Computed median optical transition energy, band gap, onset of strong absorption and extinction coefficient at 589 nm for crystals that contain sulfur

The table below lists the median optical transition energy, band gap, onset of strong absorption and extinction coefficient at 589 nm of 6 crystals that contain sulfur, calculated with mBJ in VASP. Before these calculations, the structures had been relaxed with a different method, r2SCAN.

| crystal | structure | median optical transition energy (eV) | band gap (eV) | onset of absorption above 10 per μm (eV) | extinction coefficient at 589 nm |
|---|---|---|---|---|---|
| CaAgAuSiS4 | C2 | 6.677 | 1.697 | 3.4 | 0.01 |
| CaAg2SiS4 | I222 | 6.863 | 1.596 | 3.3 | 0.01 |
| CaAu2SiS4 | I222 | 6.611 | 1.794 | 3.5 | 0.00 |
| AlGaTeSeS | Cc | 6.032 | 2.617 | 3.2 | 0.00 |
| Ga2TeSeS | Cc | 5.783 | 2.611 | 3.1 | 0.00 |
| Al2TeSeS | Cc | 6.286 | 3.170 | 3.5 | 0.00 |

Among these crystals, Ga2TeSeS has the lowest median optical transition energy (5.783 eV) and CaAg2SiS4 the highest (6.863 eV). In most cases a crystal with a higher extinction coefficient at 589 nm than another also has a higher median optical transition energy. Mean median optical transition energy: 6.717 eV for the 3 crystals that contain calcium, 6.034 eV for all others.